# Comparison of crystals that contain caesium by volume per atom and band gap

Listed are 13 crystals that contain caesium together with their volume per atom and band gap. The numbers come from calculations with PBE+D3(BJ), run in Quantum ESPRESSO.

```
crystal              volume per atom (Å³)  band gap (eV)
Cs2TeBr3Cl3 (Fmm2)                 34.597           2.13
CsI (rock salt)                    57.051           3.99
CsBr (rock salt)                   47.925           4.40
CsP2 (cubic Laves)                 23.027           0.00
Cs2HgSe (Heusler)                  39.100           1.72
CsBi2 (cubic Laves)                37.533           0.00
CsCl (rock salt)                   42.226           4.97
CsBr (CsCl type)                   39.781           4.49
CsF (rock salt)                    27.590           5.43
Cs2TeCl6 (Fm-3m)                   32.344           2.61
CsClO4 (F-43m)                     20.885           5.46
Cs2HgTe (Heusler)                  43.931           1.80
Cs3Bi (Fm-3m)                      49.708           0.41
```

There is no clear trend linking the band gap to the volume per atom in this set. In CsF 5.43 eV, CsCl 4.97 eV, CsBr (rock salt) 4.40 eV, CsI 3.99 eV, a single element moves down its group from one entry to the next, and each step brings a drop in the band gap.

The band gaps here come from PBE+D3(BJ), which usually underestimates them relative to experiment.